We calculate the substitution energy and distance to the site's neighbours of 15 zinc-doped crystals with PBE, running VASP 6.6.1, and collect the results in this table.

\begin{tabular}{lrrrr}
\hline
crystal & crystal structure & defect & substitution energy (eV) & mean distance to neighbours (Å) \\
\hline
AlB4PN4 & R3m & Zn-doped, cell of 40 atoms & 3.63 & 1.83 \\
Li2TaNbO6 & R3 & Zn-doped, cell of 40 atoms & 3.10 & 2.19 \\
Ga3SbAs2 & I-4m2 & Zn-doped, cell of 30 atoms & 0.46 & 2.50 \\
Hf2CuSb3 & P-4m2 & Zn-doped, cell of 24 atoms & -0.24 & 2.91 \\
AlCuTe2 & I-42d & Zn-doped, cell of 32 atoms & 0.37 & 2.67 \\
LaNiBN & P4/nmm & Zn-doped, cell of 32 atoms & 1.18 & 2.24 \\
Al2AsP & P3m1 & Zn-doped, cell of 36 atoms & 1.27 & 2.44 \\
AlGaB2N4 & P3m1 & Zn-doped, cell of 32 atoms & 1.73 & 1.93 \\
AlInAs2 & R3m & Zn-doped, −1.2\% biaxial strain in the (0001) plane, cell of 28 atoms & 0.34 & 2.47 \\
AlIn & R-3m & Zn-doped, cell of 32 atoms & -0.16 & 3.04 \\
CuAgS & Cmcm & Zn-doped, cell of 24 atoms & 0.41 & 2.32 \\
ScGaCu2O4 & P-3m1 & Zn-doped, cell of 32 atoms & 1.53 & 2.15 \\
GaAlSb2 & R3m & Zn-doped, cell of 28 atoms & 0.51 & 2.66 \\
In3Pd2 & P-3m1 & Zn-doped, cell of 30 atoms & 0.20 & 2.99 \\
YScInN3 & Imm2 & Zn-doped, cell of 30 atoms & 1.03 & 2.41 \\
\hline
\end{tabular}

A higher substitution energy generally goes with a smaller distance to the site's neighbours in this table. Zn-doped Al2AsP and Zn-doped CuAgS run against this tendency: Zn-doped Al2AsP has the higher substitution energy (1.27 eV against 0.41 eV), yet its distance to the site's neighbours is larger (2.44 Å against 2.32 Å). Averaged over the 3 crystals that contain boron, the distance to the site's neighbours comes to 2.00 Å. The other crystals give a mean of 2.56 Å. Zn-doped AlB4PN4 shows the smallest distance to the site's neighbours (1.83 Å), while Zn-doped AlIn shows the largest (3.04 Å).

Each defect energy describes a neutral defect whose atoms come from or go to the pure elements.